This table gives the elastic constant C33, elastic constant C11 and minimum optical phonon frequency of 9 crystals of space group P-3m1. The values come from PET-OMAD-S calculations run in UPET.

<table>
<tr><th>crystal</th><th>C33 (GPa)</th><th>C11 (GPa)</th><th>min. optical phonon at Γ (cm⁻¹)</th></tr>
<tr><td>Al2In</td><td>87.94</td><td>75.6</td><td>13.2</td></tr>
<tr><td>Cs2AlCuCl6</td><td>46.44</td><td>26.4</td><td>18.7</td></tr>
<tr><td>Cd5PbSe6</td><td>92.97</td><td>95.8</td><td>28.7</td></tr>
<tr><td>Cd3TeSe2</td><td>86.53</td><td>92.2</td><td>41.8</td></tr>
<tr><td>Sr2CaBi2</td><td>38.56</td><td>47.2</td><td>53.1</td></tr>
<tr><td>Ta3SiGe2</td><td>181.82</td><td>227.4</td><td>58.2</td></tr>
<tr><td>Ta2NbC3</td><td>429.96</td><td>483.1</td><td>88.6</td></tr>
<tr><td>Zr2HfN3</td><td>381.25</td><td>428.5</td><td>122.8</td></tr>
<tr><td>Ti2MoN3</td><td>405.47</td><td>448.5</td><td>130.9</td></tr>
</table>

Crystals with a higher elastic constant C33 mostly have a higher elastic constant C11 as well. This is a tendency, and exceptions occur. Al2In and Cd3TeSe2 form an exception. The elastic constant C33 of Al2In is 87.94 GPa, against 86.53 GPa for Cd3TeSe2. The elastic constant C11 of Al2In is 75.6 GPa, which is lower than the 92.2 GPa of Cd3TeSe2. The largest value of the elastic constant C11 is 483.1 GPa, for Ta2NbC3. The smallest is 26.4 GPa, for Cs2AlCuCl6.